## Calculated electron affinity and band gap of films that contain sodium

The calculations used HSE06@PBE as implemented in GPAW 26.7.0. They were carried out for 12 films that contain sodium. The table gives the resulting electron affinity and band gap. The geometries come from a prior relaxation with PBEsol.

\begin{tabular}{lrrrr}
\hline
crystal & crystal structure & film & electron affinity (eV) & band gap (eV) \\
\hline
NaSbTeSe(11-20) & R3m & 4.2 Å & 2.653 & 2.3 \\
Na4HgP2(11-20) & R-3m & 12.4 Å & 2.658 & 1.3 \\
NaAgBrCl(11-20) & R3m & 6.1 Å & 2.466 & 3.9 \\
NaCl(001) & rock salt & 5.6 Å & 1.468 & 6.4 \\
Na2PS3(110) & C2/m & 5.6 Å & 1.641 & 4.1 \\
NaLiSb2Se4(010) & Cm & 11.5 Å & 4.137 & 0.9 \\
K4NaCl5(010) & Immm & 9.2 Å & 1.070 & 6.2 \\
K2Na3Cl5(001) & – & 14 Å, K at the surface & 0.705 & 5.9 \\
NaClO4(001) & Cmcm & 14.2 Å & 1.394 & 7.6 \\
Na2CdSnS4(001) & I-42m & 13.1 Å & 5.280 & 1.6 \\
Na3Li3I2Cl4(110) & P2/m & 3.5 Å & 2.252 & 4.6 \\
Na4H3F(110) & P4/mmm & 11.8 Å & 0.758 & 4.3 \\
\hline
\end{tabular}

Na2CdSnS4(001) has the largest electron affinity of the table, 5.280 eV. K2Na3Cl5(001) has the smallest, 0.705 eV. The band gap and the electron affinity tend to move in opposite directions. This holds for most entries. An exception appears with NaCl(001) and Na4H3F(110). With 6.4 eV, NaCl(001) has the larger band gap, while Na4H3F(110) has 4.3 eV. The electron affinity of NaCl(001), 1.468 eV, is larger than the 0.758 eV of Na4H3F(110).